Below are 8 point defects in crystals that contain sulfur. For each one, the table shows the distance to the site's neighbours and maximum gap near the Fermi level that come out of our PBE+D4 calculations in CP2K 2026.2.

<table>
<tr><th>crystal</th><th>crystal structure</th><th>defect</th><th>mean distance to neighbours (Å)</th><th>max. gap near the Fermi level (eV)</th></tr>
<tr><td>Sr4Se3S</td><td>R-3m</td><td>P-doped, cell of 32 atoms</td><td>3.0866</td><td>2.014</td></tr>
<tr><td>SbSBr</td><td>Pnma</td><td>Cl-doped, cell of 24 atoms</td><td>2.8340</td><td>1.564</td></tr>
<tr><td>LiGaS2</td><td>R3m</td><td>7.14% Br</td><td>2.7132</td><td>0.588</td></tr>
<tr><td>Zn3Cd2SeS4</td><td>R3m</td><td>Br-doped, cell of 30 atoms</td><td>2.6943</td><td>0.500</td></tr>
<tr><td>As2S3</td><td>–</td><td>Te-doped, sheet, cell of 20 atoms</td><td>2.6603</td><td>1.865</td></tr>
<tr><td>Cd4SeS3</td><td>P3m1</td><td>6.25% In</td><td>2.5640</td><td>0.508</td></tr>
<tr><td>Cd4TeS3</td><td>P-43m</td><td>P-doped, cell of 32 atoms</td><td>2.5160</td><td>0.532</td></tr>
<tr><td>Cd4TeSe2S</td><td>Pmm2</td><td>25% P</td><td>2.5071</td><td>0.431</td></tr>
</table>

Distance to the site's neighbours and maximum gap near the Fermi level tend to move together here: a larger distance to the site's neighbours usually comes with a larger maximum gap near the Fermi level. Compare LiGaS2 with 7.14% Br with Te-doped As2S3. With 2.7132 Å against 2.6603 Å, LiGaS2 with 7.14% Br has the larger distance to the site's neighbours, yet its maximum gap near the Fermi level of 0.588 eV comes out smaller than the 1.865 eV we find for Te-doped As2S3.